**Computed bulk modulus and elastic constant C33 for a set of crystals that contain tin**

In what follows, 12 crystals that contain tin are compared by their bulk modulus and elastic constant C33, all calculated with PBEsol in the unnamed code.

| crystal | structure | bulk modulus (GPa) | C33 (GPa) |
|---|---|---|---|
| Ba2ZrSnO6 | P4/mmm | 157.72 | 308 |
| CuPdSn | I4/mmm | 133.32 | 177 |
| Ge3Sn3N8 | P-6 | 99.21 | 280 |
| Si3Sn | P3m1 | 73.49 | 169 |
| HfAgSn | P-62m | 116.81 | 134 |
| Si4SnC5 | I-4m2 | 201.76 | 340 |
| ThRu2Sn2 | I4/mmm | 140.93 | 219 |
| Sn2PbO4 | P4_2/mbc | 47.09 | 116 |
| SnSiO4 | P-3m1 | 102.38 | 224 |
| Cu2ZnSnS4 | I-42m | 79.81 | 106 |
| Ge2Sn3C | P3m1 | 64.09 | 137 |
| Ti12GaIn2Sn | P-6m2 | 122.64 | 236 |

The bulk modulus ranges from 47.09 GPa for Sn2PbO4 to 201.76 GPa for Si4SnC5. Crystals with a higher bulk modulus mostly have a higher elastic constant C33 as well. One exception is CuPdSn: its bulk modulus is higher than that of Ge3Sn3N8 (133.32 GPa against 99.21 GPa), yet its elastic constant C33, 177 GPa, is lower than that of Ge3Sn3N8, 280 GPa.